# Results for films with (111) faces: density of states near the Fermi level and work function

Calculations with LDA in SIESTA 5.4.2 yield the density of states near the Fermi level and work function for 13 films with (111) faces. These values make up the table. The crystal structures had been relaxed beforehand with a different method, PBE.

```
crystal	crystal structure	film	DOS within 0.2 eV of the Fermi level (states/eV per atom)	work function (eV)
Sr2CoH6(111)	Fm-3m	8.6 Å	0.2	1.1
Ti2Ta9(111)	–	10 Å, Ti at the surface	1.4	3.0
Ta9Nb2(111)	–	10 Å, Nb at the surface	1.2	3.5
Ta(111)	–	10 Å, Ta at the surface	1.2	3.6
Fe(111)	bcc	9.8 Å	1.2	3.9
VAg3(111)	Cu3Au type	7.2 Å	1.0	4.5
Ir2P(111)	antifluorite	12.9 Å	0.4	4.7
Ga2Fe3Ni3(111)	–	8 Å, Ni at the surface	0.9	4.8
FeNi3(111)	Cu3Au type	4.1 Å	1.3	5.0
Ni(111)	fcc	8.1 Å	1.9	5.1
Ni3Pt(111)	Cu3Au type	8.4 Å	1.9	5.3
Cu3Pt(111)	Cu3Au type	8.6 Å	0.4	5.4
MnPt3(111)	Cu3Au type	9.1 Å	1.0	5.5
```

The work function and the density of states near the Fermi level show no clear relation in this table. Similar work functions need not mean similar densities of states near the Fermi level. For Ni3Pt(111) and Cu3Pt(111) the work function is 5.3 eV and 5.4 eV, while the density of states near the Fermi level is 1.9 states/eV per atom and 0.4 states/eV per atom. A mean density of states near the Fermi level of 1.5 states/eV per atom holds for the 4 crystals that contain nickel. The rest have a mean of 0.9 states/eV per atom.